The table collects calculated distance to the site's neighbours and density of states near the Fermi level for 13 point defects in crystals that contain tin. The method was PBE, and the unnamed program.

\begin{tabular}{lrrrr}
\hline
crystal & crystal structure & defect & mean distance to neighbours (Å) & DOS within 0.4 eV of the Fermi level (states/eV per atom) \\
\hline
Si5Ge2SnC4 & P3m1 & 20\% Ga & 2.084 & 0.11 \\
Si5Sn2Pb & Cm & P-doped, cell of 32 atoms & 2.443 & 0.17 \\
Ge2Sn3C & P3m1 & Al-doped, cell of 24 atoms & 2.457 & 0.18 \\
Ge7Sn & Amm2 & 7.14\% As & 2.588 & 0.16 \\
Si2Ge5Sn & P3m1 & Tl-doped, cell of 32 atoms & 2.643 & 0.10 \\
SiGe5Sn4 & Imm2 & 12.5\% Sb & 2.700 & 0.19 \\
GeSn7 & P-43m & P-doped, cell of 32 atoms & 2.702 & 0.16 \\
Cu3AuSn4 & C2/m & Li-doped, cell of 32 atoms & 2.748 & 0.35 \\
LaNi2SiSn & I4mm & In-doped, cell of 25 atoms & 2.749 & 0.68 \\
Cu3PtSn4 & P2/m & 8.33\% Zn & 2.763 & 0.38 \\
AuPtSn2 & P-3m1 & In-doped, cell of 36 atoms & 2.856 & 0.42 \\
Zn3Sn & Pmmn & 16.7\% Ga & 2.898 & 0.37 \\
InAg6Sn & Pmm2 & Mg-doped, cell of 32 atoms & 3.027 & 0.30 \\
\hline
\end{tabular}

- Crystals with a larger distance to the site's neighbours mostly have a higher density of states near the Fermi level as well.
- An exception is Mg-doped InAg6Sn: its distance to the site's neighbours is larger than that of In-doped LaNi2SiSn (3.027 Å against 2.749 Å), yet its density of states near the Fermi level is lower (0.30 states/eV per atom against 0.68 states/eV per atom).
- Among the crystals listed, 6 contain germanium. Their density of states near the Fermi level averages 0.15 states/eV per atom, compared with 0.38 states/eV per atom for the others.
- No crystal in the table exceeds In-doped LaNi2SiSn in density of states near the Fermi level, which reaches 0.68 states/eV per atom there, and none falls below Tl-doped Si2Ge5Sn, at 0.10 states/eV per atom.
- With a distance to the site's neighbours of 2.748 Å, Li-doped Cu3AuSn4 is very close to In-doped LaNi2SiSn, at 2.749 Å. The density of states near the Fermi level is another matter: 0.35 states/eV per atom for Li-doped Cu3AuSn4, 0.68 states/eV per atom for In-doped LaNi2SiSn.